The volume per atom and band gap of 9 crystals of four elements were computed at the r2SCAN level with VASP 6.6.1. The table below gives the results.

| crystal | volume per atom (Å³) | band gap (eV) |
|---|---|---|
| CsKAl2F8 (P-4m2) | 17.5 | 7.52 |
| LuScTi2O7 (C2/c) | 13.7 | 4.06 |
| Cs2PdBr3Cl (Amm2) | 41.3 | 1.71 |
| Ca6SiSnO2 (P4/mmm) | 21.7 | 0.15 |
| TiTaCo9W (P3m1) | 11.4 | 0.00 |
| CoNi2PdSi4 (Pm) | 12.5 | 0.00 |
| Ti6CrAlC4 (P-6m2) | 12.6 | 0.00 |
| Ta2Mo2Si7Ge (Imm2) | 14.2 | 0.00 |
| Nb2VCN2 (Amm2) | 10.3 | 0.00 |

Where the volume per atom was larger, the band gap was usually larger too. An exception appeared between Cs2PdBr3Cl and CsKAl2F8. The volume per atom was 41.3 Å³ for Cs2PdBr3Cl and 17.5 Å³ for CsKAl2F8, but the band gap was 1.71 eV and 7.52 eV, so the band gap of Cs2PdBr3Cl was smaller. Across the table, the volume per atom ranged from 10.3 Å³ for Nb2VCN2 to 41.3 Å³ for Cs2PdBr3Cl.

The calculations gave no information on whether each crystal can actually be made. Some of them exist only on paper.